This table holds calculated band gap, ionisation energy and electron affinity of 6 films that contain germanium. Method: PBEsol, program: Quantum ESPRESSO. Atomic positions and cells were first relaxed with PBE.

| crystal | crystal structure | film | band gap (eV) | ionisation energy (eV) | electron affinity (eV) |
|---|---|---|---|---|---|
| GeO2(001) | – | 9 Å, O at the surface | 1.881 | 8.10 | 6.2 |
| SiGeO4(010) | P2_12_12 | 7.0 Å | 2.698 | 7.20 | 4.5 |
| HfGeO4(001) | I4_1/a | 5.3 Å | 3.233 | 7.41 | 4.2 |
| Ge2TeS(010) | Cm | 4.0 Å | 1.020 | 5.04 | 4.0 |
| ZrGeO4(001) | – | 11 Å, O at the surface | 3.597 | 7.54 | 3.9 |
| SiGe(100) | C2/m | 11.9 Å, H-capped | 0.834 | 4.41 | 3.6 |

GeO2(001) has the highest ionisation energy in the table, 8.10 eV, and SiGe(100) the lowest, 4.41 eV. A higher ionisation energy is mostly found in crystals whose band gap is larger. HfGeO4(001) does not fit this trend. Its band gap is larger than that of GeO2(001) (3.233 eV against 1.881 eV), yet its ionisation energy is lower (7.41 eV against 8.10 eV).